Crystals that contain sodium: density and mean nearest-neighbour distance

Calculations with PET-MAD-S 1.6 in UPET give the density and mean nearest-neighbour distance shown here. The set holds 14 crystals that contain sodium. Unlike the other values, the mean atomic mass is not computed. It is read off the formula.

| crystal | density (g/cm³) | mean nearest-neighbour distance (Å) | mean atomic mass (u) |
|---|---|---|---|
| Na3SbS4 (I-43m) | 2.9 | 2.570 | 39.9 |
| Na2Ag2TeS (P4mm) | 5.1 | 2.843 | 70.2 |
| Cs2Na2TeS (P4mm) | 3.7 | 3.184 | 78.6 |
| Na4PNCl2 (P3m1) | 2.1 | 2.458 | 26.0 |
| BaNaGa2InP4 (P-42m) | 3.7 | 2.591 | 59.8 |
| NaAlO2 (Fd-3m) | 2.2 | 2.114 | 20.5 |
| Cs3Na2Br5 (I4/mmm) | 3.4 | 3.228 | 84.4 |
| Na2CuBr2Cl (P3m1) | 3.8 | 2.760 | 50.8 |
| NaLaZn2Ag2 (Cm) | 6.5 | 2.787 | 84.7 |
| Na2YAuBr6 (Fm-3m) | 3.9 | 3.004 | 81.1 |
| NaAgO (I4/mmm) | 4.8 | 2.145 | 49.0 |
| Na2MoO4 (spinel) | 3.7 | 1.946 | 29.4 |
| Na2YAuF6 (Fm-3m) | 3.9 | 2.386 | 44.6 |
| NaLiBrCl (R3m) | 2.8 | 2.710 | 36.3 |

As a rule, a larger mean nearest-neighbour distance goes with a higher mean atomic mass. Some crystals may not follow it. Take Cs2Na2TeS and NaLaZn2Ag2. Cs2Na2TeS has the larger mean nearest-neighbour distance, 3.184 Å against 2.787 Å. But its mean atomic mass is lower, 78.6 u against 84.7 u.

Look also at NaLiBrCl and NaAgO. With 2.710 Å, NaLiBrCl has the larger mean nearest-neighbour distance of the two, while NaAgO has 2.145 Å. In mean atomic mass, though, NaLiBrCl comes out lower, with 36.3 u against 49.0 u for NaAgO. A similar mean nearest-neighbour distance does not mean a similar mean atomic mass. Na2CuBr2Cl and NaLaZn2Ag2 show this: 2.760 Å and 2.787 Å, but 50.8 u and 84.7 u.